## Point defects in crystals that contain nitrogen compared by distance to the site's neighbours and change in volume per atom

Values for distance to the site's neighbours and change in volume per atom of 9 point defects in crystals that contain nitrogen come from PET-MAD-S 1.6 calculations run in UPET.

| crystal | crystal structure | defect | mean distance to neighbours (Å) | change in volume (%) |
|---|---|---|---|---|
| Mo2AlN | P6_3/mmc | 12.5% P | 2.322 | 3.18 |
| W4MoN5 | P-6m2 | C-doped, cell of 40 atoms | 2.185 | 0.26 |
| ZrHfCN | P4/mmm | Pb-doped, cell of 32 atoms | 2.474 | 2.35 |
| Ta3W3N4 | P4mm | 12.5% O | 2.224 | 0.06 |
| Nb2W3C2N3 | P-6m2 | O-doped, cell of 40 atoms | 2.244 | −0.23 |
| In2AsN | P3m1 | 25% Si | 2.587 | 7.05 |
| TiWN2 | P3m1 | 6.25% O | 2.107 | 0.02 |
| ZrN | NiAs type | C-doped, +0.8% biaxial strain in the (0001) plane, cell of 36 atoms | 2.303 | 0.09 |
| Hf6CN5 | P2/m | 16.7% Sb | 2.404 | 4.16 |

The largest change in volume per atom belongs to In2AsN with 25% Si (7.05 %) and the smallest to O-doped Nb2W3C2N3 (−0.23 %). Crystals with a larger distance to the site's neighbours mostly have a larger change in volume per atom too.

Compare O-doped Nb2W3C2N3 and C-doped W4MoN5: the distance to the site's neighbours of O-doped Nb2W3C2N3 is larger (2.244 Å against 2.185 Å), while its change in volume per atom is smaller (−0.23 % against 0.26 %). The distance to the site's neighbours of Mo2AlN with 12.5% P and C-doped ZrN is nearly the same, 2.322 Å vs 2.303 Å, while the change in volume per atom is 3.18 % vs 0.09 %. Split the table: the 4 crystals that contain tungsten average 0.03 % in change in volume per atom, the others 3.37 %.